The data set covers 18 chlorine-doped crystals that contain sulfur. For each of them the table gives the distance to the site's neighbours and maximum gap near the Fermi level, calculated with r2SCAN+rVV10 in the unnamed plane-wave code.

\begin{tabular}{lrrrr}
\hline
crystal & crystal structure & defect & mean distance to neighbours (Å) & max. gap near the Fermi level (eV) \\
\hline
Al4SeC2S & I-4 & Cl-doped, cell of 64 atoms & 2.5632 & 1.799 \\
HfS2 & CdI2 type & Cl-doped, cell of 27 atoms & 2.6785 & 1.449 \\
WS2 & R3m & Cl-doped, cell of 48 atoms & 2.5171 & 1.080 \\
Sn4Se7S & – & Cl-doped, sheet, cell of 36 atoms & 2.8103 & 1.076 \\
ScZrAgS4 & Imma & Cl-doped, cell of 28 atoms & 2.7441 & 0.949 \\
Cd4Te3S & Pmm2 & Cl-doped, cell of 32 atoms & 2.8228 & 0.888 \\
Pb3SeS2 & I4/mmm & Cl-doped, cell of 30 atoms & 3.1048 & 0.661 \\
Sn2SeS & Pmn2\_1 & Cl-doped, cell of 32 atoms & 2.9084 & 0.625 \\
WMo3Te7S & Cm & Cl-doped, cell of 48 atoms & 2.4808 & 0.621 \\
Cu2SiS3 & Cmc2\_1 & Cl-doped, cell of 36 atoms & 2.5511 & 0.559 \\
Ag2HgSiSe2S2 & C2 & Cl-doped, cell of 32 atoms & 2.1163 & 0.556 \\
WMoSe2S2 & Pm & Cl-doped, cell of 24 atoms & 2.5136 & 0.526 \\
ZnHgS2 & P3m1 & Cl-doped, cell of 36 atoms & 2.7739 & 0.510 \\
RuS2 & Pa-3 & Cl-doped, cell of 48 atoms & 2.4343 & 0.496 \\
Ag2HgGeTe3S & Cm & Cl-doped, cell of 32 atoms & 2.6280 & 0.307 \\
Mg3Pb4Se4S3 & R3m & Cl-doped, cell of 42 atoms & 2.9988 & 0.274 \\
Mo4Te5S3 & Cm & Cl-doped, cell of 24 atoms & 2.5273 & 0.251 \\
CuInS2 & I-42d & Cl-doped, cell of 32 atoms & 2.6999 & 0.236 \\
\hline
\end{tabular}

The distance to the site's neighbours ranges from 2.1163 Å for Cl-doped Ag2HgSiSe2S2 up to 3.1048 Å for Cl-doped Pb3SeS2. Knowing the maximum gap near the Fermi level of a crystal in this table tells little about its distance to the site's neighbours.